Calculated mean nearest-neighbour distance, formation energy and density of crystals that contain mercury

Using UPET, we computed the mean nearest-neighbour distance, formation energy and density of 14 crystals that contain mercury at the PET-OMat-S level. The results are listed in the table. The mean atomic mass is included for reference and is fixed by the formula, independent of the calculations.

```
crystal	structure	mean nearest-neighbour distance (Å)	formation energy (eV/atom)	density (g/cm³)	mean atomic mass (u)
Ta2HgMo	Heusler	2.865	0.334	15.10	164.6
Hg4SeS3	Pm	2.609	-0.137	7.26	122.2
Hg5Se2S3	R3m	2.627	-0.145	7.33	125.7
NaNdMgHg	F-43m	3.260	-0.147	6.10	98.0
ZnHgBiCl	P3m1	2.616	-0.258	6.22	127.6
Zn2Hg3Te4Se	Cm	2.688	-0.291	6.76	132.2
ZnHg2S3	C2	2.380	-0.302	6.10	93.8
Zn2Hg2SeS3	P3m1	2.445	-0.429	6.03	88.4
Cd5HgTe4Se2	P3m1	2.779	-0.437	5.77	119.2
MgHg3SeS3	R3m	2.564	-0.451	6.19	100.2
Cd3HgSe2S2	Pm	2.605	-0.503	5.59	95.0
Zn4Hg2SeS5	P3m1	2.415	-0.548	5.46	75.2
Al4FeHgSe8	F-43m	2.548	-0.610	5.21	71.2
Mg4HgTe5	I-4	2.825	-0.731	4.44	93.6
```

For the majority of entries, a crystal whose formation energy is higher than that of another also has a higher density. Comparing NaNdMgHg and Zn2Hg3Te4Se shows a deviation from this behaviour, since NaNdMgHg combines a higher formation energy (-0.147 eV/atom against -0.291 eV/atom) with a density that is lower (6.10 g/cm³ against 6.76 g/cm³). Of all entries, the formation energy is highest for Ta2HgMo, at 0.334 eV/atom, and lowest for Mg4HgTe5, at -0.731 eV/atom.